### Work function, density of states near the Fermi level and mean nearest-neighbour distance across films with (110) faces

The numbers below are calculated, not measured. They give work function, density of states near the Fermi level and mean nearest-neighbour distance for 10 films with (110) faces, from PBEsol runs in VASP 6.6.1.

```
crystal       crystal structure                     film  work function (eV)  DOS within 0.2 eV of the Fermi level (states/eV per atom)  mean nearest-neighbour distance (Å)
CeS(110)              rock salt                    9.9 Å                 2.4                                                        3.1                                 2.76
CsBa2(110)                    –   8 Å, Ba at the surface                 2.5                                                        1.9                                 4.54
TiMo(110)             CsCl type                    4.4 Å                 4.6                                                        1.5                                 2.55
Ta(110)                     bcc                   13.9 Å                 4.8                                                        1.3                                 2.79
Pd8Mo(110)               I4/mmm                   11.6 Å                 5.0                                                        0.9                                 2.67
TaAlCo2(110)             P4/mmm                    9.8 Å                 4.6                                                        0.9                                 2.48
LaYSe2(110)                   –    8 Å, Y at the surface                 3.0                                                        0.6                                 2.87
AlNi(110)                     –  12 Å, Al at the surface                 4.8                                                        0.5                                 2.45
Al2Cu(110)                    –  12 Å, Al at the surface                 4.5                                                        0.3                                 2.48
Hf4NbC5(110)             I4/mmm                    4.6 Å                 3.2                                                        0.2                                 2.20
```

There is a rough trend. A higher density of states near the Fermi level mostly comes with a larger mean nearest-neighbour distance. Compare TiMo(110) with LaYSe2(110). TiMo(110) has a higher density of states near the Fermi level (1.5 states/eV per atom against 0.6 states/eV per atom). Its mean nearest-neighbour distance, though, is smaller: 2.55 Å against 2.87 Å.

Hf4NbC5(110) has the lowest density of states near the Fermi level here, 0.2 states/eV per atom. At the other end is CeS(110), with 3.1 states/eV per atom. The 3 crystals that contain aluminium have a mean density of states near the Fermi level of 0.6 states/eV per atom. The others average 1.4 states/eV per atom.